**Table of Fermi velocity, maximum atomic spin moment and degree of spin polarisation near the Fermi level, crystals of two elements**

Below are 10 crystals of two elements with their Fermi velocity, maximum atomic spin moment and degree of spin polarisation near the Fermi level. Each value was computed in GPAW at the RPBE level.

| crystal | structure | mean Fermi velocity (×10⁵ m/s) | max. spin moment of an atom (μB) | degree of spin polarisation (%) |
|---|---|---|---|---|
| VPd3 | Cu3Au type | 2.22 | 1.44 | 84.8 |
| FeNi | CsCl type | 2.48 | 2.86 | 80.3 |
| AlFe3 | Fm-3m | 2.56 | 2.43 | 49.2 |
| GaFe3 | Fm-3m | 2.57 | 2.46 | 54.1 |
| AlFe | CsCl type | 2.94 | 0.77 | 78.2 |
| FePt | CsCl type | 3.06 | 3.05 | 79.7 |
| Fe3Ge | Fm-3m | 3.37 | 2.55 | 28.9 |
| FeSn2 | P4/mmm | 3.43 | 1.90 | 37.9 |
| FeCo | CsCl type | 3.73 | 2.85 | 53.3 |
| Ga2Fe | P4/mmm | 3.82 | 2.24 | 17.1 |

A higher Fermi velocity usually goes with a lower degree of spin polarisation near the Fermi level in this table. Not all pairs follow the trend. FePt has a higher Fermi velocity than AlFe3 (3.06 ×10⁵ m/s vs. 2.56 ×10⁵ m/s). Its degree of spin polarisation near the Fermi level is higher, though: 79.7 % vs. 49.2 %. The Fermi velocity is highest for Ga2Fe and lowest for VPd3. The two values are 3.82 ×10⁵ m/s and 2.22 ×10⁵ m/s.